Calculated mean nearest-neighbour distance, density and formation energy for crystals that contain tellurium

For 9 crystals that contain tellurium I calculated the mean nearest-neighbour distance, density and formation energy with r2SCAN+D3(BJ)-ATM, using the unnamed plane-wave code, and collected the results below.

| crystal | mean nearest-neighbour distance (Å) | density (g/cm³) | formation energy (eV/atom) |
|---|---|---|---|
| LuTe (WC type) | 3.036 | 9.22 | −1.30 |
| Ba3Sn2Te7 (I4/mmm) | 3.034 | 5.70 | −1.01 |
| Bi3Te2Se (P-3m1) | 3.028 | 7.97 | −0.25 |
| Bi3Te2S (P-3m1) | 2.987 | 7.79 | −0.25 |
| GaInTe3 (R32) | 2.840 | 6.30 | −0.24 |
| CdHg3Te4 (P-4m2) | 2.830 | 7.27 | −0.26 |
| AlCuTe2 (Amm2) | 2.695 | 5.70 | −0.12 |
| Zn4Te3S (Pmm2) | 2.486 | 5.45 | −0.63 |
| LiPTeO6 (Imma) | 1.790 | 4.22 | −1.59 |

LuTe has the largest mean nearest-neighbour distance in the table at 3.036 Å, and LiPTeO6 the smallest at 1.790 Å. Crystals with a higher density mostly have a larger mean nearest-neighbour distance as well, though not in every case. Compare CdHg3Te4 and Ba3Sn2Te7: CdHg3Te4 has a density of 7.27 g/cm³ and Ba3Sn2Te7 one of 5.70 g/cm³, so CdHg3Te4 has the higher density. Its mean nearest-neighbour distance is smaller, though: 2.830 Å for CdHg3Te4, 3.034 Å for Ba3Sn2Te7.